## Computed lattice parameter b and volume per atom of selected crystals of space group Pmmm that contain oxygen

Listed are 9 crystals of space group Pmmm that contain oxygen with their lattice parameter b and volume per atom, as calculated by PBE+D3(BJ) in the unnamed plane-wave code. The mean atomic mass follows directly from the formula of each crystal and is not a calculated result.

```
crystal     b (Å)  volume per atom (Å³)  mean atomic mass (u)
Ag2SiPbO4   4.551                  12.7                 64.38
Te3O4       6.425                  21.6                 63.83
BaSrZrHfO6  5.892                  14.5                 59.07
Cu2SiPbO4   4.594                  11.2                 53.30
K2SiPbO4    4.360                  15.1                 47.18
Na2SiPbO4   4.358                  11.6                 43.16
Se3O4       6.063                  17.7                 42.99
Li2SiPbO4   4.214                  10.5                 39.15
S3O4        5.819                  16.4                 22.88
```

The lattice parameter b and the volume per atom tend to rise together, with a larger lattice parameter b usually accompanied by a larger volume per atom. One departure from this is found for Cu2SiPbO4 compared with K2SiPbO4. The lattice parameter b is larger for Cu2SiPbO4 (4.594 Å against 4.360 Å), but the volume per atom is smaller (11.2 Å³ against 15.1 Å³).

These results do not show that every crystal listed can be made. Some of them exist only on paper.